**Calculated band gap and electron affinity of films with (100) faces**

The band gap and electron affinity in this table rest on calculations with PBE in GPAW and cover 12 films with (100) faces. The geometries rest on a prior relaxation with PBEsol, a different method from the one used for the values.

| crystal | crystal structure | film | band gap (eV) | electron affinity (eV) |
|---|---|---|---|---|
| CsScF4(100) | I-4m2 | 12.2 Å | 5.488 | 2.25 |
| HfO2(100) | – | 7 Å, O at the surface | 3.690 | 2.02 |
| ZrO2(100) | P4_2/nmc | 3.6 Å | 3.395 | 2.84 |
| TiO2(100) | P4_2/mnm | 4.6 Å | 3.335 | 4.65 |
| GaNO4(100) | I-4 | 9.1 Å | 3.141 | 4.27 |
| HfTiO4(100) | I-4m2 | 5.8 Å | 2.604 | 3.98 |
| TaPO5(100) | – | 10 Å, O at the surface | 2.325 | 4.98 |
| GeO2(100) | – | 11 Å, O at the surface | 1.949 | 6.19 |
| Si5Ge(100) | I-4m2 | 5.8 Å, H-capped | 1.552 | 3.18 |
| GaAlP2(100) | Pmn2_1 | 5.8 Å | 1.182 | 4.43 |
| Al2GaAs2P(100) | Imm2 | 5.9 Å | 0.272 | 5.04 |
| PbO2(100) | Pbcn | 10.1 Å | 0.175 | 7.36 |

CsScF4(100) shows the largest band gap in the table, at 5.488 eV, while PbO2(100) shows the smallest band gap, at 0.175 eV. The band gap and the electron affinity mostly run in opposite directions: a larger band gap usually comes with a smaller electron affinity. One exception involves TiO2(100) and Si5Ge(100). The band gap of TiO2(100) (3.335 eV) exceeds that of Si5Ge(100) (1.552 eV), while its electron affinity (4.65 eV) is larger than that of Si5Ge(100) (3.18 eV). A mean band gap of 1.260 eV holds for the 3 crystals that contain phosphorus, against 2.814 eV for the rest.